### Calculated formation energy and band gap for crystals that contain magnesium

The formation energy and band gap of 18 crystals that contain magnesium were computed at the HSE06 level with the unnamed plane-wave code. The table below collects the results. It was not shown by calculations of this kind that all of these crystals can be made, and some exist only on paper.

| crystal | formation energy (eV/atom) | band gap (eV) |
|---|---|---|
| Y3Mg2Al (P-3m1) | −0.283 | 0.00 |
| MgMnCu4Si2S8 (Pm) | −0.816 | 2.81 |
| MgSiSbAs (I2_12_12_1) | −0.236 | 1.27 |
| MgMnF6 (Fm-3m) | −2.920 | 5.04 |
| Mg6Se5S (C2/m) | −1.428 | 2.78 |
| MgSn2As2 (R-3m) | −0.245 | 0.00 |
| La2MgHfO6 (R-3) | −3.435 | 6.31 |
| MgSn2Bi2 (R-3m) | 0.004 | 0.00 |
| MgWS4 (P2/c) | −0.647 | 0.40 |
| MgPd4O8 (R-3m) | −0.528 | 0.00 |
| Y3Mg2Zn (P-3m1) | −0.206 | 0.00 |
| Mg2CdSe3 (Cc) | −1.197 | 2.82 |
| Mg2InN (R-3m) | −0.471 | 0.00 |
| MgHgS2 (P3m1) | −0.903 | 1.73 |
| Mg6TeSe5 (C2/m) | −1.314 | 2.17 |
| MgZnS2 (P3m1) | −1.262 | 3.62 |
| Mg2HfGeSe6 (R3) | −0.963 | 0.65 |
| Mg5CdS6 (C2/m) | −1.425 | 3.07 |

A higher formation energy generally went together with a smaller band gap. Against this tendency, the band gap of MgSiSbAs (1.27 eV) was larger than that of MgPd4O8 (0.00 eV), even though its formation energy was higher (−0.236 eV/atom against −0.528 eV/atom).